Calculated values of band gaps for crystals that contain fluorine

For 8 crystals that contain fluorine, the band gaps were calculated with PBEsol+D3(BJ) using SIESTA, and the results are given in the table. The crystal structures had previously been relaxed with r2SCAN. No calculation is required for the mean atomic mass, which is determined by the formula. It should be kept in mind that such calculations do not establish whether each of these crystals can be synthesized. Some are known only as computed structures.

```
crystal	mean atomic mass (u)	band gap (eV)
BaCdSbF (P4/nmm)	97.62	0.3
BaCdAsF (P4/nmm)	85.92	1.0
BaCdPF (P4/nmm)	74.93	1.1
CsBiF6 (R-3)	56.98	2.9
Cs3Bi2AsF18 (P-3)	51.40	2.7
Cs3BiAs2F18 (P-3)	45.81	2.9
CsAsF6 (R-3)	40.23	5.5
CaF2 (Pnma)	26.02	7.6
```

Crystals with a larger band gap tend to have a lower mean atomic mass. The tendency does not hold for CsBiF6 and Cs3Bi2AsF18. With a band gap of 2.9 eV, CsBiF6 exceeds Cs3Bi2AsF18 (2.7 eV), but its mean atomic mass, 56.98 u, is higher than that of Cs3Bi2AsF18, 51.40 u. The 3 crystals that contain cadmium have a mean band gap of 0.8 eV, compared with 4.3 eV for the remaining crystals.